Films that contain aluminium: electron affinity, ionisation energy and band gap

This screening covers 9 films that contain aluminium. For each crystal, the electron affinity, ionisation energy and band gap were computed at the HSE06@PBE level using GPAW. All calculations start from structures that r2SCAN had already relaxed.

```
crystal           crystal structure    film  electron affinity (eV)  ionisation energy (eV)  band gap (eV)
TaAlO4(100)                    C2/m  17.4 Å                     3.1                   8.803           5.70
AlGa5N6(10-10)                 P31m   9.5 Å                     3.5                   6.742           3.27
AlIn2P3(010)                     Cc   7.0 Å                     3.5                   5.791           2.25
AlInP2(100)                   P-4m2  14.0 Å                     4.1                   5.733           1.67
Al2Ga2AsP3(010)                  Cm   9.8 Å                     4.2                   5.838           1.64
AlGa4As5(010)                    Cm   6.0 Å                     4.6                   5.498           0.94
Al2GaAs3(11-20)                P3m1   6.0 Å                     4.7                   5.682           1.00
Al2GaAs2P(11-20)               P3m1   5.9 Å                     4.7                   5.804           1.09
Al4SbAs3(010)                    Cm   6.2 Å                     4.8                   5.616           0.86
```

- There is an inverse tendency between band gap and electron affinity. Crystals with a larger band gap mostly show a smaller electron affinity.
- The trend does not hold for Al2GaAs2P(11-20) and AlGa4As5(010). Al2GaAs2P(11-20) has a larger band gap than AlGa4As5(010) (1.09 eV and 0.94 eV). Its electron affinity of 4.7 eV is still larger than the 4.6 eV of AlGa4As5(010).
- 5 crystals in the table contain arsenic. Their mean electron affinity is 4.6 eV. The remaining crystals average 3.5 eV.
- The electron affinity of Al4SbAs3(010) is the largest in this set, at 4.8 eV. At the other end, TaAlO4(100) has an electron affinity of 3.1 eV.